Calculations with r2SCAN+D3(BJ) in VASP gave formation energy and density for 18 crystals that contain sulfur. The results are listed below. The column for mean atomic mass is not a result of the calculations. It is taken from the formula.

```
crystal	formation energy (eV/atom)	mean atomic mass (u)	density (g/cm³)
CSO (R3m)	-0.5890	20	1.631
CS2 (R-3c)	0.1866	25	1.622
TiS2 (Pa-3)	-1.2653	37	3.498
SiSbS3 (R-3)	-0.5030	49	3.524
Hf3TiS8 (P2/m)	-1.8054	70	5.423
Ga6Se5S (Cm)	-0.6999	70	4.875
HfSnS4 (P2/m)	-1.1787	71	5.173
TaSnS4 (P-6m2)	-0.7218	71	5.652
ZrSnSe2S2 (Pm)	-1.0489	72	4.839
Ge4Se7S (Pm)	-0.1896	73	5.392
GaIn2Se2S2 (P3m1)	-0.6382	74	4.845
Nb4TeSe4S3 (Cm)	-1.0282	76	5.750
PtMoSeS3 (Pm)	-0.2866	78	6.793
InBiS3 (Cm)	-0.5370	84	5.710
BiSbS3 (Cm)	-0.3872	85	5.623
BiSbS3 (R3m)	-0.3816	85	5.643
In8Se7S (Pm)	-0.6722	94	5.348
TaSeS (R3m)	-1.0912	97	7.815
```

TaSeS has the highest density in the table, 7.815 g/cm³. The lowest density belongs to CS2, with 1.622 g/cm³. Crystals with a higher mean atomic mass mostly have a higher density as well. Compare GaIn2Se2S2 and Hf3TiS8. For GaIn2Se2S2, the mean atomic mass is 74 u, for Hf3TiS8 it is 70 u. So the mean atomic mass of GaIn2Se2S2 is higher. But the density of GaIn2Se2S2, 4.845 g/cm³, is lower than that of Hf3TiS8, 5.423 g/cm³. Why is GaIn2Se2S2 less dense than Hf3TiS8, with heavier atoms? Its volume per atom is larger, 25.5 Å³ against 21.4 Å³. Since density is mean atomic mass over volume per atom, this fully explains it. In8Se7S and TaSnS4 likewise do not follow the tendency. For In8Se7S, the mean atomic mass is 94 u. For TaSnS4, it is 71 u. The density is 5.348 g/cm³ for In8Se7S and 5.652 g/cm³ for TaSnS4. So In8Se7S has the higher mean atomic mass, but its density is lower. Density is mean atomic mass divided by volume per atom. For In8Se7S the mean atomic mass is higher than for TaSnS4. But the volume per atom is 29.2 Å³ against 21.0 Å³. The larger volume makes In8Se7S the less dense crystal.